# Point defects in crystals that contain germanium: change in volume per atom and distance to the site's neighbours

For 10 point defects in crystals that contain germanium we give the change in volume per atom and distance to the site's neighbours. All values were computed with PBE using CP2K.

| crystal | crystal structure | defect | change in volume (%) | mean distance to neighbours (Å) |
|---|---|---|---|---|
| Si5Ge | I-4m2 | Sb-doped, cell of 30 atoms | 1.72 | 2.623 |
| SiGe2 | P3m1 | 25% Ga | 1.59 | 2.493 |
| Ge | diamond | 3.12% As | 1.09 | 2.561 |
| Si2GeSnC2 | P3m1 | 25% As | -1.47 | 2.075 |
| GeS | R3m | 12.5% Sb, −3% biaxial strain in the (0001) plane | 6.51 | 2.732 |
| Si2Ge3Sn5 | R3m | 6.67% Al | -1.85 | 2.561 |
| SiGe2Sn | Pmm2 | 16.7% As | 1.66 | 2.545 |
| SiGe | wurtzite | C-doped, cell of 48 atoms | -2.90 | 2.017 |
| SiGe3 | P-4m2 | Al-doped, cell of 32 atoms | 0.68 | 2.482 |
| CoGe | P2_13 | 25% Cu | 4.12 | 2.700 |

On the whole, the distance to the site's neighbours is larger where the change in volume per atom is larger. Compare SiGe2 with 25% Ga with Si2Ge3Sn5 with 6.67% Al: the change in volume per atom is 1.59 % and -1.85 % respectively, so SiGe2 with 25% Ga has the larger change in volume per atom, yet its distance to the site's neighbours is smaller (2.493 Å against 2.561 Å). The mean change in volume per atom is -0.08 % over the 7 crystals that contain silicon and 3.91 % over the remainder.